## Calculated minimum optical phonon frequency, maximum zone-centre phonon frequency without LO shift, formation energy and density of states near the Fermi level of crystals of space group Pmm2

Calculated values of the minimum optical phonon frequency, maximum zone-centre phonon frequency without LO shift, formation energy and density of states near the Fermi level for 6 crystals of space group Pmm2 are summarized below. The calculations used PBEsol as implemented in the unnamed code.

\begin{tabular}{lrrrr}
\hline
crystal & min. optical phonon at Γ (cm⁻¹) & max. phonon at Γ, no LO shift (cm⁻¹) & formation energy (eV/atom) & DOS within 0.2 eV of the Fermi level (states/eV per atom) \\
\hline
Ti2TaWSi4 & 76 & 422.9 & -0.402 & 0.5 \\
Ti2NbWSi4 & 74 & 427.1 & -0.412 & 0.5 \\
Ti2VWSi4 & 115 & 434.6 & -0.425 & 0.6 \\
La2Al3Sn & 62 & 400.8 & -0.555 & 0.4 \\
LaPt2SiGe & 42 & 346.3 & -1.075 & 0.5 \\
HfNbPb2O6 & -32 & 657.3 & -2.284 & 0.3 \\
\hline
\end{tabular}

The highest minimum optical phonon frequency in the table belongs to Ti2VWSi4 (115 cm⁻¹), and the lowest to HfNbPb2O6 (-32 cm⁻¹). The formation energy and the minimum optical phonon frequency broadly rise together: a higher formation energy usually goes with a higher minimum optical phonon frequency.

Compared with Ti2VWSi4, Ti2TaWSi4 has a higher formation energy (-0.402 eV/atom versus -0.425 eV/atom) but a minimum optical phonon frequency that is lower (76 cm⁻¹ versus 115 cm⁻¹), contrary to the general tendency. For Ti2VWSi4 115 cm⁻¹, Ti2NbWSi4 74 cm⁻¹, Ti2TaWSi4 76 cm⁻¹, which varies one element down a group of the periodic table, the minimum optical phonon frequency rises at some steps and falls at others. A mean minimum optical phonon frequency of 88 cm⁻¹ is found for the 3 crystals that contain titanium, compared with 24 cm⁻¹ for the rest.

In the phonon table, a negative frequency denotes an imaginary mode, which indicates that the structure is not stable in this form. Calculations of this kind do not show whether all of these crystals can be made, and some of them exist only on paper.